Table of volume per atom and density: crystals that contain gold

For this table we calculated the volume per atom and density of 8 crystals that contain gold, using PBEsol as implemented in VASP. Mean atomic masses are taken from the formulas and are not part of the calculated output.

| crystal | volume per atom (Å³) | mean atomic mass (u) | density (g/cm³) |
|---|---|---|---|
| TlAu (P4/mmm) | 21.99 | 201 | 15.15 |
| TlAu3 (Cu3Au type) | 18.68 | 199 | 17.67 |
| ZrAgAu (I4mm) | 18.25 | 132 | 12.01 |
| MgAu2Se2 (I4/mmm) | 20.98 | 115 | 9.12 |
| Cu3Au (Cu3Au type) | 12.81 | 97 | 12.56 |
| Cu5Au (P-62m) | 12.41 | 86 | 11.48 |
| K2AuH3 (Pm) | 17.28 | 46 | 4.46 |
| K2AuH3 (P-3m1) | 16.21 | 46 | 4.75 |

As a rule of thumb for this set, the higher the mean atomic mass, the larger the volume per atom, with some exceptions. An example that goes the other way: the mean atomic mass of Cu3Au (97 u) is higher than that of K2AuH3 (Pm) (46 u), and still Cu3Au has a smaller volume per atom, 12.81 Å³ compared with 17.28 Å³. If you sort by volume per atom, TlAu comes out on top with 21.99 Å³, while Cu5Au sits at the bottom with 12.41 Å³.